Here is a table of 9 crystals of space group Pm-3m with their shear modulus, maximum zone-centre phonon frequency without LO shift and elastic constant C12, all calculated with PET-OMat-S in UPET 0.3.1.

```
crystal   shear modulus (GPa)  max. phonon at Γ, no LO shift (cm⁻¹)  C12 (GPa)
GaIn3Br3                   18                                   111        9.2
La3InSi                    24                                   270        2.3
Mg3SbH3                    25                                   658       19.5
ZnSn3S4                    26                                   126       22.6
CdSn3S4                    27                                   136       22.9
MgSn3S4                    29                                   135       22.3
Re3SnC                     67                                   575      177.2
TiTa3P4                    74                                   342       66.4
Ti3InN4                   122                                   621      142.8
```

In most cases, a crystal whose elastic constant C12 is higher also has a shear modulus that is higher. GaIn3Br3 and La3InSi are a case where the trend breaks. Although GaIn3Br3 has the higher elastic constant C12, at 9.2 GPa versus 2.3 GPa, its shear modulus is lower, at 18 GPa versus 24 GPa. The highest shear modulus in the table belongs to Ti3InN4 (122 GPa), and the lowest to GaIn3Br3 (18 GPa).